I ran SCAN calculations in VASP for 11 crystals of three elements and collected their Debye temperatures in the table below. The mean atomic mass in the table is not a calculated result. It follows from the formula.

\begin{tabular}{lrrr}
\hline
crystal & structure & mean atomic mass (u) & elastic Debye temperature (K) \\
\hline
La3PbC & Pm-3m & 127.2 & 261.48 \\
Y3PbC & Pm-3m & 97.2 & 348.17 \\
CsHgCl3 & cubic perovskite & 88.0 & 171.32 \\
PbZrO3 & cubic perovskite & 69.3 & 446.25 \\
CsCuCl3 & cubic perovskite & 60.6 & 273.47 \\
BaTiS3 & R3m & 56.3 & 339.31 \\
CsCaCl3 & cubic perovskite & 55.9 & 248.88 \\
GaB3P4 & P-43m & 28.3 & 807.22 \\
NaLi2As & Heusler & 27.9 & 399.70 \\
MgTiO3 & cubic perovskite & 24.0 & 784.31 \\
TiSiO4 & Cmmm & 23.3 & 942.88 \\
\hline
\end{tabular}

As a rule in this table, a higher mean atomic mass goes together with a lower Debye temperature. I note Y3PbC against CsCaCl3 as an exception: the mean atomic mass is 97.2 u vs. 55.9 u, so the mean atomic mass of Y3PbC is higher, while its Debye temperature, 348.17 K, is higher than the 248.88 K I get for CsCaCl3. La3PbC and CsHgCl3 also go against the trend: La3PbC has the higher mean atomic mass (127.2 u against 88.0 u), yet its Debye temperature is higher, 261.48 K against 171.32 K for CsHgCl3. The 3 crystals that contain oxygen have a mean Debye temperature of 724.48 K, the others one of 356.19 K.